**Calculated band gap, electron affinity and ionisation energy for films with (110) faces**

Calculations with r2SCAN in GPAW were carried out for 10 films with (110) faces, and the resulting band gap, electron affinity and ionisation energy are collected in the table. The crystal structures had been relaxed beforehand with PBEsol, a different method from the one used here.

| crystal | crystal structure | film | band gap (eV) | electron affinity (eV) | ionisation energy (eV) |
|---|---|---|---|---|---|
| Hf3Sn3Te2S10(110) | – | 8 Å, Te at the surface | 0.5 | 5.267 | 5.8 |
| HgS(110) | zinc blende | 10.4 Å | 0.8 | 4.899 | 5.7 |
| GaP(110) | zinc blende | 17.3 Å | 1.3 | 4.244 | 5.6 |
| GaN(110) | zinc blende | 6.4 Å | 2.1 | 3.975 | 6.1 |
| GaCuSe2(110) | I-42d | 3.9 Å | 2.1 | 3.605 | 5.7 |
| Si3Ge(110) | Pmn2_1 | 10.4 Å, H-capped | 1.6 | 3.503 | 5.1 |
| TiC(110) | zinc blende | 6.7 Å | 0.5 | 3.334 | 3.9 |
| HfC(110) | zinc blende | 8.8 Å | 0.2 | 2.923 | 3.1 |
| CsI(110) | CsCl type | 15.9 Å | 4.2 | 0.958 | 5.2 |
| RbH(110) | rock salt | 12.6 Å | 2.8 | 0.464 | 3.3 |

Where a crystal has a higher ionisation energy than another, its electron affinity is in most cases larger as well. An exception is found for GaN(110) and HgS(110): GaN(110) has the higher ionisation energy of the two (6.1 eV against 5.7 eV), yet its electron affinity is smaller (3.975 eV against 4.899 eV).

A mean ionisation energy of 5.8 eV is obtained for the 3 crystals that contain gallium, compared with 4.6 eV for the others. A pair with nearly identical ionisation energy is Si3Ge(110) and CsI(110), at 5.1 eV and 5.2 eV. Their values of electron affinity, 3.503 eV and 0.958 eV, are quite different. Of all entries, GaN(110) has the highest ionisation energy, at 6.1 eV, while HfC(110) has the lowest ionisation energy, at 3.1 eV.